Crystals of two elements and their formation energy, volume per atom and density

Using GPAW at the PBEsol level, we obtain the formation energy, volume per atom and density for 7 crystals of two elements. The table below summarizes them. We derive the mean atomic mass from the formula alone, not from the calculations.

| crystal | structure | mean atomic mass (u) | formation energy (eV/atom) | volume per atom (Å³) | density (g/cm³) |
|---|---|---|---|---|---|
| AlNi | R-3m | 42.84 | -0.4122 | 12.243 | 5.8 |
| Fe3Si | Cu3Au type | 48.91 | -0.2974 | 11.079 | 7.3 |
| Nb3Ga | Cu3Au type | 87.11 | -0.1511 | 16.711 | 8.7 |
| Sb3Se8 | R-3 | 90.64 | -0.0486 | 25.801 | 5.8 |
| MnCo | P4/mmm | 56.94 | -0.0356 | 10.326 | 9.2 |
| FeCo3 | Cmmm | 58.16 | 0.0309 | 10.713 | 9.0 |
| Te3Se | Im-3m | 115.44 | 0.0521 | 28.583 | 6.7 |

The table shows a general tendency for the mean atomic mass to rise as the formation energy rises. Compare MnCo with Nb3Ga. The formation energy of MnCo is higher (-0.0356 eV/atom against -0.1511 eV/atom), while its mean atomic mass is lower (56.94 u against 87.11 u).